**Crystals that contain molybdenum: density and volume per atom**

For 6 crystals that contain molybdenum, VASP 6.6.1 calculations at the rev-vdW-DF2 level give the density and volume per atom shown below.

| crystal | structure | density (g/cm³) | volume per atom (Å³) |
|---|---|---|---|
| TiMoS4 | R3m | 4.1 | 18.16 |
| MoSnS4 | C2/m | 4.6 | 20.69 |
| MoSnS4 | Pmma | 4.7 | 19.99 |
| PdMoSe4 | P2/m | 6.9 | 20.86 |
| PdMoTe4 | P2/m | 7.7 | 25.53 |
| WMo2Te6 | P3m1 | 8.2 | 25.58 |

The volume per atom is mostly larger where the density is higher. Compare MoSnS4 (Pmma) with MoSnS4 (C2/m). With 4.7 g/cm³, MoSnS4 (Pmma) has the higher density (against 4.6 g/cm³), yet its volume per atom of 19.99 Å³ is smaller than the 20.69 Å³ of MoSnS4 (C2/m). The density follows from the mean atomic mass over the volume per atom, times 1.6605 to convert from u/Å³ to g/cm³. Mean density: 4.5 g/cm³ for the 3 crystals that contain sulfur, 7.6 g/cm³ for the rest.